Computed Fermi velocity and density of states near the Fermi level across crystals of space group P-6m2

Here we compare Fermi velocity and density of states near the Fermi level for 7 crystals of space group P-6m2. The values come from calculations with rSCAN, run in VASP. Structure relaxation was done separately, with r2SCAN. The mean atomic mass is not a calculated result. It follows from the formula.

```
crystal  mean Fermi velocity (×10⁵ m/s)  mean atomic mass (u)  DOS within 0.2 eV of the Fermi level (states/eV per atom)
Cu2AgSn                           9.920                    88                                                      0.395
Cu2AuSn                          10.077                   111                                                      0.407
TaNbC2                            6.270                    74                                                      0.422
Cu2PdSn                           7.874                    88                                                      0.435
NiCu2Sn                           5.961                    76                                                      0.576
TaNbSi2                           4.116                    83                                                      0.810
TaNbGe2                           3.857                   105                                                      0.859
```

- Crystals with a higher density of states near the Fermi level mostly have a lower Fermi velocity. The trend is not strict.
- One exception is Cu2AuSn compared with Cu2AgSn. The density of states near the Fermi level of Cu2AuSn is higher (0.407 states/eV per atom against 0.395 states/eV per atom). Its Fermi velocity, 10.077 ×10⁵ m/s, is still higher than the 9.920 ×10⁵ m/s of Cu2AgSn.
- Replace one element by the next one down its group: TaNbC2 6.270 ×10⁵ m/s, TaNbSi2 4.116 ×10⁵ m/s, TaNbGe2 3.857 ×10⁵ m/s. Each step lowers the Fermi velocity.
- Of the crystals listed, 3 contain niobium. On average their Fermi velocity is 4.748 ×10⁵ m/s, against 8.458 ×10⁵ m/s for the rest.
- Cu2AuSn has the highest Fermi velocity in the table, at 10.077 ×10⁵ m/s. TaNbGe2 has the lowest Fermi velocity, at 3.857 ×10⁵ m/s.